Table of effective hole mass and band gap for crystals of space group Pm

This table gives the effective hole mass and band gap of 6 crystals of space group Pm. The values are results of calculations with r2SCAN in VASP. The column for mean atomic mass is taken from the formula alone, not from the calculations.

| crystal | mean atomic mass (u) | hole mass (mₑ) | band gap (eV) |
|---|---|---|---|
| AlIn7N8 | 58.92 | 0.17 | 0.362 |
| Ga8Sb2As3P3 | 69.94 | 0.14 | 0.480 |
| Zr4S5O3 | 47.77 | 0.68 | 1.068 |
| Hf2TiSiO8 | 46.74 | 1.86 | 2.367 |
| ScGa3N4 | 38.77 | 0.56 | 2.627 |
| HfSi4GeN8 | 33.97 | 1.30 | 3.367 |

On the whole, the band gap is smaller where the mean atomic mass is higher. This is a tendency, not a law. Compare Ga8Sb2As3P3 and AlIn7N8. The mean atomic mass of Ga8Sb2As3P3 is higher, at 69.94 u against 58.92 u. Yet its band gap is larger: 0.480 eV against 0.362 eV.